The following table gives calculated values for the minimum direct gaps of 13 crystals of space group P4/mmm. The calculations were carried out in VASP with LAK. Before these calculations were made, the structures were relaxed with PBE. The column of mean atomic masses requires no calculation of this kind, since it is determined by the formula alone. Not every crystal in this list is known to be makeable. Calculations of this kind cannot decide that, and some of these crystals exist only on paper.

```
crystal     mean atomic mass (u)  minimum direct gap (eV)
CsRbSn2Br6                    94                      1.1
Ce3HfO8                       61                      2.2
Ba2HfTiO6                     60                      2.5
Ba2ZrTiO6                     51                      2.5
Ca2ZrTiO6                     32                      2.6
Sr2ZrTiO6                     41                      2.7
La2LuAlO6                     58                      2.8
CsNaTa2O6                     61                      2.8
HfAl2PbO6                     54                      3.5
SrHf2PbO6                     75                      3.8
Sr2HfSnO6                     57                      4.0
Mg2SO                         24                      4.0
CsBaI2Cl                     112                      4.2
```

The minimum direct gap ranges from 1.1 eV for CsRbSn2Br6 to 4.2 eV for CsBaI2Cl. We find no clear connection between minimum direct gap and mean atomic mass among these crystals. In the series Ca2ZrTiO6 2.6 eV, Sr2ZrTiO6 2.7 eV, Ba2ZrTiO6 2.5 eV, a single element is replaced by the next one down its group. The minimum direct gap rises at some steps and falls at others.